For 17 crystals with the wurtzite structure, I calculated the density, formation energy and lattice parameter a with PBEsol, using GPAW. The values are collected below.

| crystal | density (g/cm³) | formation energy (eV/atom) | a (Å) |
|---|---|---|---|
| MoN | 7.927 | -0.2936 | 2.9343 |
| CoAs | 7.762 | 0.0349 | 2.9327 |
| NbN | 6.938 | -0.9087 | 3.1503 |
| BP | 2.999 | -0.4304 | 3.1818 |
| AlP | 2.344 | -0.5755 | 3.8655 |
| GaP | 4.056 | -0.3756 | 3.8663 |
| CuH | 6.877 | 0.0821 | 2.8283 |
| InP | 4.783 | -0.2191 | 4.1450 |
| SiGe | 3.903 | 0.0372 | 3.9129 |
| WC | 13.165 | 0.4714 | 3.0916 |
| BSb | 6.231 | 0.3479 | 3.6700 |
| LiBr | 2.894 | -1.6616 | 4.1622 |
| LiI | 3.451 | -1.3806 | 4.5160 |
| CuCl | 4.388 | -0.4205 | 3.7316 |
| GaN | 5.877 | -0.5309 | 3.2268 |
| InSe | 5.278 | -0.2771 | 4.0858 |
| HfN | 10.996 | -1.3487 | 3.4669 |

- CuH shows the smallest lattice parameter a (2.8283 Å), and LiI the largest (4.5160 Å).
- There is a general tendency for the density to be lower in crystals whose lattice parameter a is larger, with some departures.
- One departure from the trend: InSe has a larger lattice parameter a than BP (4.0858 Å versus 3.1818 Å), while its density is higher (5.278 g/cm³ versus 2.999 g/cm³).